### Crystals that contain tin: calculated shear modulus, Poisson's ratio and formation energy

Below we give the shear modulus, Poisson's ratio and formation energy for 7 crystals that contain tin, as calculated with PBEsol in VASP.

\begin{tabular}{lrrr}
\hline
crystal & shear modulus (GPa) & Poisson's ratio & formation energy (eV/atom) \\
\hline
GeSn5C6 (P31m) & 98 & 0.2211 & 0.7006 \\
Si2Sn (P3m1) & 41 & 0.2505 & 0.1340 \\
ZrFe2Sn (Heusler) & 107 & 0.2630 & -0.3175 \\
Si3Ge2SnN8 (C2) & 101 & 0.2930 & -0.5570 \\
HfSnSe (P4/nmm) & 56 & 0.2801 & -0.7587 \\
Na2MgSnSe3S (Cm) & 6 & 0.4127 & -0.8514 \\
K4SnS4 (P-43m) & 9 & 0.2929 & -0.9609 \\
\hline
\end{tabular}

The formation energy and the Poisson's ratio run in opposite directions: where the formation energy is higher, the Poisson's ratio is usually lower. Compared with HfSnSe, Si3Ge2SnN8 has a higher formation energy (-0.5570 eV/atom against -0.7587 eV/atom), yet a higher Poisson's ratio (0.2930 against 0.2801), contrary to the trend.